## Calculated Grüneisen parameter, lattice parameter c and estimated Vickers hardness of crystals of space group I-42m that contain phosphorus

We consider here 6 crystals of space group I-42m that contain phosphorus, whose Grüneisen parameter, lattice parameter c and estimated Vickers hardness were computed with PET-OMAD-S in UPET and are listed in the table that follows.

| crystal | Grüneisen parameter at 300 K | c (Å) | estimated Vickers hardness (GPa) |
|---|---|---|---|
| In4SbP3 | 0.91 | 12.0360 | 4 |
| In4AsP3 | 0.53 | 11.8576 | 5 |
| AlGa2InP4 | 0.55 | 11.1263 | 6 |
| Al3InP4 | 0.40 | 11.1231 | 6 |
| Ga3InP4 | 0.62 | 11.0847 | 6 |
| InB3P4 | 0.57 | 9.6211 | 13 |

At 0.91, the Grüneisen parameter of In4SbP3 is the largest in the table, whereas that of Al3InP4, at 0.40, is the smallest. The estimated Vickers hardness does not appear to follow the Grüneisen parameter in any consistent way here.